The values in the table come from PBE calculations in VASP 6.6.1 and give the electronic permittivity, band gap and maximum zone-centre phonon frequency without LO shift of 9 crystals of space group P4/mbm.

| crystal | electronic relative permittivity | band gap (eV) | max. phonon at Γ, no LO shift (cm⁻¹) |
|---|---|---|---|
| KSrBr3 | 2.7 | 3.97 | 164.8 |
| Na2HCl | 2.8 | 2.77 | 809.2 |
| RbAlF4 | 2.0 | 6.92 | 643.3 |
| Rb2BrF | 2.4 | 3.59 | 208.0 |
| Sr2ZrSnO6 | 4.5 | 2.70 | 765.6 |
| RbTlF4 | 2.5 | 2.21 | 481.5 |
| K3TiF7 | 2.2 | 3.19 | 613.6 |
| RbBF4 | 2.3 | 6.00 | 1298.0 |
| Li2HCl | 3.3 | 2.85 | 889.2 |

- The band gap ranges from 2.21 eV for RbTlF4 to 6.92 eV for RbAlF4.
- In most cases, a crystal with a larger band gap has a lower electronic permittivity.
- Li2HCl and RbTlF4 go against this tendency: Li2HCl has the larger band gap (2.85 eV against 2.21 eV), yet its electronic permittivity is higher (3.3 against 2.5).
- Another exception appears with KSrBr3 and K3TiF7. The band gap of KSrBr3 is larger, 3.97 eV compared with 3.19 eV for K3TiF7, but its electronic permittivity (2.7) is higher than that of K3TiF7 (2.2).
- The 4 crystals that contain rubidium have a mean band gap of 4.68 eV, the others a mean of 3.10 eV.

The band gaps here come from PBE, which usually underestimates them relative to measurement.